**Crystals of three elements, maximum zone-centre phonon frequency without LO shift and volume per atom**

10 crystals of three elements, maximum zone-centre phonon frequency without LO shift and volume per atom. All values calculated with PET-OMat-S in UPET.

```
crystal         structure  max. phonon at Γ, no LO shift (cm⁻¹)  volume per atom (Å³)
Cd5Se4S               R3m                                 257.9                 29.12
Ge2TeS                 Pm                                 254.7                 26.72
CsSrH3   cubic perovskite                                 987.9                 23.34
GaNiSn               I4mm                                 158.2                 18.05
NiAg2Sn                Pm                                 190.6                 17.28
YGaN2              Pmc2_1                                 625.1                 14.76
Hf4TiB5              Immm                                 562.8                 13.64
Co2AsP              P-6m2                                 320.7                 12.92
FeCo2Pd              P4mm                                 244.6                 12.33
HfCr4C5              R-3m                                 667.5                  9.25
```

In this table, volume per atom does not follow maximum zone-centre phonon frequency without LO shift in any clear way. Volume per atom ranges from 9.25 Å³ for HfCr4C5 to 29.12 Å³ for Cd5Se4S.